**The change in volume per atom and distance to the site's neighbours of indium-doped crystals, as calculated**

For 8 indium-doped crystals, I calculated the change in volume per atom and distance to the site's neighbours with MACE-MPA-0 in MACE 0.3.16, and the results are in the table below.

```
crystal	crystal structure	defect	change in volume (%)	mean distance to neighbours (Å)
KAlSiO4	P31c	In-doped, cell of 42 atoms	4.475	2.028
Si3N4	P6_3/m	In-doped, cell of 28 atoms	4.654	2.043
SiGeO4	I-4	In-doped, +2.25% biaxial strain in the (001) plane, cell of 24 atoms	3.544	2.045
Sc6TeO12	R-3	In-doped, cell of 38 atoms	0.753	2.208
Sc3TiN4	Pm-3m	In-doped, cell of 32 atoms	1.536	2.352
PtSn	NiAs type	In-doped, cell of 32 atoms	0.008	2.807
Mo3Sn	Pm-3n	In-doped, cell of 32 atoms	-0.150	2.864
La3Co4Sn13	Pm-3n	In-doped, cell of 40 atoms	-0.155	3.303
```

Broadly speaking, a crystal with a larger distance to the site's neighbours has a smaller change in volume per atom, but the pattern is not strict. In-doped Si3N4 doesn't follow this. Its distance to the site's neighbours is larger than that of In-doped KAlSiO4 (2.043 Å against 2.028 Å), yet its change in volume per atom, 4.654 %, is larger than the 4.475 % of In-doped KAlSiO4. In terms of distance to the site's neighbours, the range runs from 2.028 Å for In-doped KAlSiO4 up to 3.303 Å for In-doped La3Co4Sn13. A mean distance to the site's neighbours of 2.991 Å holds for the 3 crystals that contain tin, compared with 2.135 Å for the others.